## Calculated maximum atomic spin moments of crystals of three elements

Using r2SCAN+rVV10 in VASP 6.6.1, we obtained the maximum atomic spin moments of 10 crystals of three elements. The table shows them. All geometries had been optimized with rev-vdW-DF2 before this work. The mean atomic mass comes from the chemical formula, not from the calculations.

| crystal | mean atomic mass (u) | max. spin moment of an atom (μB) |
|---|---|---|
| In2CuS4 (P6_3mc) | 60.2 | 0.14 |
| Re2Te3Se (P3m1) | 139.0 | 1.03 |
| HfReTe4 (P3m1) | 145.8 | 1.79 |
| NaFeH4 (Cmmm) | 13.8 | 2.07 |
| Co2PF (R3m) | 42.0 | 2.07 |
| CrSbCl (P3m1) | 69.7 | 3.67 |
| Mn4Te3Se (P4mm) | 85.2 | 4.02 |
| NbMnI6 (P-31m) | 113.7 | 4.32 |
| NbMnBr6 (P-31m) | 78.4 | 4.36 |
| MnPSe3 (R-3) | 64.6 | 4.36 |

In this table, maximum atomic spin moment and mean atomic mass show no clear relation.